For this entry we calculated the lattice parameter a, minimum direct gap and median optical transition energy of 13 crystals of space group I-42d, using r2SCAN as implemented in VASP.

```
crystal  a (Å)  minimum direct gap (eV)  median optical transition energy (eV)
InAgSe2   6.15                     0.37                                   4.17
MgPbP2    5.96                     0.75                                   3.17
CdSiAs2   5.92                     1.08                                   3.80
CdGeP2    5.76                     1.24                                   4.07
ScCuS2    5.43                     1.52                                   4.02
MgSiAs2   5.91                     1.52                                   4.54
AgGaS2    5.75                     1.54                                   6.10
MgSiP2    5.71                     1.62                                   5.02
CuBSe2    5.29                     1.72                                   5.03
MgGeP2    5.76                     1.74                                   4.70
AlCuS2    5.29                     2.30                                   6.86
Zn2GeO4   7.13                     2.52                                  10.18
Zn2SiO4   7.03                     3.47                                  11.63
```

Of all the entries, Zn2SiO4 has the highest median optical transition energy, at 11.63 eV, and MgPbP2 has the lowest, at 3.17 eV. Crystals with a larger minimum direct gap tend to have a higher median optical transition energy as well, though this is a tendency and not a strict rule. For MgGeP2 and AgGaS2 the rule breaks down. The minimum direct gap is 1.74 eV for MgGeP2 and 1.54 eV for AgGaS2, while the median optical transition energy is 4.70 eV for MgGeP2 and 6.10 eV for AgGaS2, so the median optical transition energy of MgGeP2 is lower.